# Density, mean nearest-neighbour distance and formation energy computed for crystals of four elements

Listed below are 9 crystals of four elements with their density, mean nearest-neighbour distance and formation energy, as calculated with PBEsol in VASP.

```
crystal	density (g/cm³)	mean nearest-neighbour distance (Å)	formation energy (eV/atom)
K2TaVO6 (P4/mmm)	5.7	2.08	-2.4635
Ca2AgBiO4 (Pmc2_1)	6.6	2.22	-1.7656
CuPb2TeO6 (Fm-3m)	9.3	2.13	-1.0121
ScAlBN3 (P-3m1)	3.4	1.77	-0.7225
HgPdPb2O4 (P4/mmm)	9.2	2.15	-0.5971
Hf2TaW2C5 (C2/m)	14.5	2.19	-0.5313
Pd4Te3Se4S (P1)	7.7	2.54	-0.2841
Ga5In2Sb5As2 (Cm)	5.6	2.58	-0.1242
InAg4Sn2Sb (I4/mmm)	8.2	2.82	0.1545
```

The table showed a tendency for crystals of higher formation energy to have a larger mean nearest-neighbour distance. Not every crystal followed this tendency. ScAlBN3, with a formation energy of -0.7225 eV/atom, had a higher formation energy than Ca2AgBiO4 (-1.7656 eV/atom), yet its mean nearest-neighbour distance of 1.77 Å was smaller than the 2.22 Å of Ca2AgBiO4.